Table of Poisson's ratio, formation energy and lattice parameter c: crystals of space group Pmm2 that contain molybdenum

The Poisson's ratio, formation energy and lattice parameter c of 13 crystals of space group Pmm2 that contain molybdenum were computed in SevenNet 0.13.0 at the SevenNet-0 level and are listed here.

| crystal | Poisson's ratio | formation energy (eV/atom) | c (Å) |
|---|---|---|---|
| ZrMoN2 | 0.3443 | -0.910 | 5.196 |
| HfTiMo2N4 | 0.3573 | -0.957 | 5.136 |
| CrMoN2 | 0.3730 | -0.410 | 4.908 |
| WMoSiN | 0.4079 | -0.275 | 6.164 |
| NbMoN2 | 0.3222 | -0.636 | 5.069 |
| HfMoN2 | 0.3506 | -0.973 | 5.164 |
| WMoN2 | 0.3764 | -0.317 | 5.026 |
| PtIrWMo | 0.3929 | -0.398 | 4.932 |
| VW2MoC4 | 0.3353 | -0.179 | 5.022 |
| RuW2MoC4 | 0.3585 | 0.136 | 5.072 |
| AgPtMo2 | 0.4236 | 0.047 | 5.139 |
| TaW2MoC4 | 0.3396 | -0.138 | 5.142 |
| ZrHfMo2N4 | 0.3633 | -0.951 | 5.241 |

Of all entries, AgPtMo2 reaches the highest Poisson's ratio (0.4236) and NbMoN2 the lowest (0.3222). The Poisson's ratio and the formation energy vary here without an evident connection.